Defect formation energy, outward shift of the neighbours and maximum shift of a host atom of point defects in crystals that contain carbon

This entry recorded the defect formation energy, outward shift of the neighbours and maximum shift of a host atom of 10 point defects in crystals that contain carbon. All values were calculated at the PET-OMAD-S level with UPET.

```
crystal     crystal structure                                      defect  defect formation energy (eV)  mean outward shift of neighbours (Å)  max. shift of a host atom (Å)
Zr4C3N                  Pm-3m           N-on-C antisite, cell of 32 atoms                        -2.238                                 0.008                          0.011
TaSiC2                    R3m         Si-on-Ta antisite, cell of 28 atoms                        -0.006                                -0.139                          0.174
TiTaNb2C4                P2/m         Nb-on-Ta antisite, cell of 32 atoms                         0.216                                 0.012                          0.013
Hf2CN                    R-3m                 C vacancy, cell of 31 atoms                         2.071                                 0.055                          0.065
Hf5Al2C3                 R-3m   C vacancy (site 2 of 2), cell of 29 atoms                         3.061                                 0.065                          0.067
Zr2Hf4C3N3                 Cm   N vacancy (site 3 of 3), cell of 23 atoms                         3.782                                 0.038                          0.044
Ti3NbC2                  Imm2  Ti vacancy (site 1 of 3), cell of 23 atoms                         4.551                                 0.065                          0.092
Si4Ge2SnC3                R3m  Si vacancy (site 3 of 4), cell of 29 atoms                         5.273                                 0.427                          0.527
TiTa2C3                 P-3m1                Ta vacancy, cell of 23 atoms                         5.682                                 0.027                          0.068
Hf2TiC3                 P-3m1                Hf vacancy, cell of 23 atoms                         9.386                                 0.075                          0.083
```

A larger outward shift of the neighbours mostly went together with a higher defect formation energy. An exception was the C vacancy in Hf5Al2C3: its outward shift of the neighbours of 0.065 Å was larger than the 0.027 Å of the Ta vacancy in TiTa2C3, yet its defect formation energy, 3.061 eV, was lower than that of the Ta vacancy in TiTa2C3, 5.682 eV. Averaged over the 3 crystals that contain tantalum, the outward shift of the neighbours was -0.033 Å, and over the rest 0.105 Å. No crystal in the table exceeded the Si vacancy in Si4Ge2SnC3 in outward shift of the neighbours, which came to 0.427 Å, and none fell below the Si-on-Ta antisite in TaSiC2, at -0.139 Å. The energies listed were for neutral defects, where atoms were exchanged with the pure elements.